**A comparison of mean nearest-neighbour distance, work function and density of states near the Fermi level across films with (001) faces**

For 8 films with (001) faces, the mean nearest-neighbour distance, work function and density of states near the Fermi level were calculated with PBEsol, using GPAW 26.7.0, and the results are collected in the following table.

```
crystal        crystal structure                    film  mean nearest-neighbour distance (Å)  work function (eV)  DOS within 0.2 eV of the Fermi level (states/eV per atom)
Fe(001)                      fcc                   7.3 Å                                2.389               4.909                                                      1.402
CoPt(001)                   Pmma                   4.6 Å                                2.553               5.448                                                      1.195
TiGe2(001)                  Fddd                  10.9 Å                                2.613               4.121                                                      0.717
Ta2NbSi6(001)               C222                  13.1 Å                                2.576               4.247                                                      0.655
Hf3W2C5(001)                   –  12 Å, W at the surface                                2.160               4.095                                                      0.535
FeB(001)                    Pnma                   4.0 Å                                1.866               4.877                                                      0.404
ZrN(001)               rock salt                  11.4 Å                                2.228               2.376                                                      0.338
Li9Al4(001)                 C2/m                  10.3 Å                                2.698               2.887                                                      0.307
```

In general, the work function increases with the density of states near the Fermi level, although the correspondence is not strict. TiGe2(001) departs from this tendency. Its density of states near the Fermi level is higher than that of FeB(001) (0.717 states/eV per atom against 0.404 states/eV per atom), yet its work function is smaller (4.121 eV against 4.877 eV). The work function is largest for CoPt(001), at 5.448 eV, and smallest for ZrN(001), at 2.376 eV.